## Mean nearest-neighbour distance and electron affinity for a set of films with (11-20) faces

The following table summarises the mean nearest-neighbour distance and electron affinity of 10 films with (11-20) faces, each calculated with LDA as implemented in VASP 6.6.1.

| crystal | crystal structure | film | mean nearest-neighbour distance (Å) | electron affinity (eV) |
|---|---|---|---|---|
| HgZnTe2(11-20) | R3m | 8.8 Å | 2.6198 | 4.14 |
| CdHgTeS(11-20) | P3m1 | 6.5 Å | 2.5308 | 4.43 |
| In3AsP2(11-20) | P3m1 | 8.3 Å | 2.5206 | 4.18 |
| Ga4SbAsP2(11-20) | – | 8 Å, As at the surface | 2.3872 | 4.34 |
| Al3GaAsP3(11-20) | R3m | 7.8 Å | 2.3334 | 4.56 |
| VTl2CS(11-20) | P-6m2 | 3.4 Å | 2.2715 | 3.57 |
| Al3BAs4(11-20) | R3m | 3.8 Å | 2.2288 | 4.12 |
| MgZnO2(11-20) | R-3m | 5.9 Å | 1.9849 | 4.02 |
| ScAlN2(11-20) | P-6m2 | 3.5 Å | 1.9208 | 2.77 |
| Li2ZrMoO6(11-20) | R-3 | 5.1 Å | 1.8072 | 3.81 |

Of all entries, Al3GaAsP3(11-20) shows the largest electron affinity, at 4.56 eV, while ScAlN2(11-20) shows the smallest electron affinity, at 2.77 eV. Looking down the table, one sees that the electron affinity mostly follows the mean nearest-neighbour distance: crystals with a larger mean nearest-neighbour distance usually have a larger electron affinity. The trend does not hold for HgZnTe2(11-20) and Al3GaAsP3(11-20). Although HgZnTe2(11-20) has the larger mean nearest-neighbour distance of the two (2.6198 Å against 2.3334 Å), its electron affinity is smaller than that of Al3GaAsP3(11-20) (4.14 eV against 4.56 eV). For the 3 crystals that contain phosphorus, the mean electron affinity comes to 4.36 eV. The other crystals give a mean of 3.84 eV.